# Effective electron mass, effective hole mass, formation energy and volume per atom of crystals of space group P3m1

Calculations with PBEsol in GPAW give the effective electron mass, effective hole mass, formation energy and volume per atom of the 8 crystals of space group P3m1 shown in the table.

\begin{tabular}{lrrrr}
\hline
crystal & electron mass (mₑ) & hole mass (mₑ) & formation energy (eV/atom) & volume per atom (Å³) \\
\hline
Cu4BrCl3 & 0.183 & 0.64 & -0.39 & 19.531 \\
ZnSiN2 & 0.236 & 0.64 & -0.56 & 10.460 \\
Cd3SeS2 & 0.092 & 0.27 & -0.61 & 25.704 \\
Mg2Cd4Te3Se3 & 0.091 & 0.24 & -0.63 & 30.446 \\
Zn3CdSeS3 & 0.137 & 0.35 & -0.72 & 21.282 \\
Mg8SeS7 & 0.246 & 0.71 & -1.39 & 22.972 \\
CaHfS3 & 0.843 & 0.57 & -1.63 & 21.359 \\
Mg4SiGeO8 & 0.410 & 3.46 & -2.56 & 10.828 \\
\hline
\end{tabular}

Volume per atom and effective hole mass tend to move in opposite directions, a larger volume per atom mostly going with a smaller effective hole mass. Mg8SeS7 departs from this: its volume per atom is larger than that of Zn3CdSeS3 (22.972 Å³ against 21.282 Å³), yet its effective hole mass is larger (0.71 mₑ against 0.35 mₑ).